Crystals of space group R-3m compared by volume per atom and density

We calculated the volume per atom and density of 9 crystals of space group R-3m with PBE. The calculations used the unnamed code. The table gives the results. The mean atomic mass follows directly from the composition. It is not computed.

| crystal | volume per atom (Å³) | density (g/cm³) | mean atomic mass (u) |
|---|---|---|---|
| CsTa | 29.73 | 8.8 | 156.93 |
| Al2Cu3 | 13.02 | 6.2 | 48.92 |
| Y3Si2F | 27.75 | 3.4 | 56.98 |
| In3B2As | 37.12 | 3.3 | 73.50 |
| Si2F | 12.89 | 3.2 | 25.06 |
| Si2Br | 25.42 | 3.0 | 45.36 |
| TaAlCl6 | 37.62 | 2.3 | 52.58 |
| BeB3P2 | 13.38 | 2.1 | 17.23 |
| Si2Cl | 23.94 | 2.1 | 30.54 |

Density and mean atomic mass mostly rise together. A higher density usually comes with a higher mean atomic mass. Al2Cu3 and In3B2As go against this trend. The density of Al2Cu3 is higher (6.2 g/cm³ against 3.3 g/cm³). Yet its mean atomic mass is lower: 48.92 u against 73.50 u.

In3B2As has heavier atoms than Al2Cu3, yet a lower density. Its volume per atom of 37.12 Å³, against 13.02 Å³ for Al2Cu3, accounts for this. In the series Si2F 3.2 g/cm³, Si2Cl 2.1 g/cm³, Si2Br 3.0 g/cm³, one element moves down its group. The density does not change in one direction.